# Table of electron affinity and ionisation energy for films with (10-10) faces

Below are 9 films with (10-10) faces with their electron affinity and ionisation energy. The values come from RPBE calculations run in SIESTA. The structures were relaxed with a different method, PBE, before these calculations.

```
crystal               crystal structure    film  electron affinity (eV)  ionisation energy (eV)
Ca2PbF6(10-10)                    P-3m1  13.9 Å                     1.4                    6.32
Mg3Cd3Te2SeS3(10-10)               P31m   6.5 Å                     3.3                    5.70
HfTa2O6(10-10)                    P-3m1   6.3 Å                     4.3                    4.31
InN(10-10)                     wurtzite   6.2 Å                     4.2                    5.00
BP(10-10)                      wurtzite  11.1 Å                     4.3                    4.96
BN(10-10)                      wurtzite  13.3 Å                     2.5                    6.37
GaAs(10-10)                    wurtzite  10.6 Å                     3.7                    4.74
MgCdSe2(10-10)                   P6_3mc   7.5 Å                     4.1                    5.73
TlBiTe2(10-10)                     R-3m   7.9 Å                     4.1                    4.25
```

In most pairs of crystals, the one with the larger electron affinity has the lower ionisation energy. Compare BP(10-10) with TlBiTe2(10-10). With 4.3 eV against 4.1 eV, BP(10-10) has the larger electron affinity. Its ionisation energy, however, is higher, at 4.96 eV against 4.25 eV. The tendency also fails for InN(10-10) and GaAs(10-10). With 4.2 eV against 3.7 eV, InN(10-10) has the larger electron affinity, but its ionisation energy is higher: 5.00 eV compared with 4.74 eV for GaAs(10-10).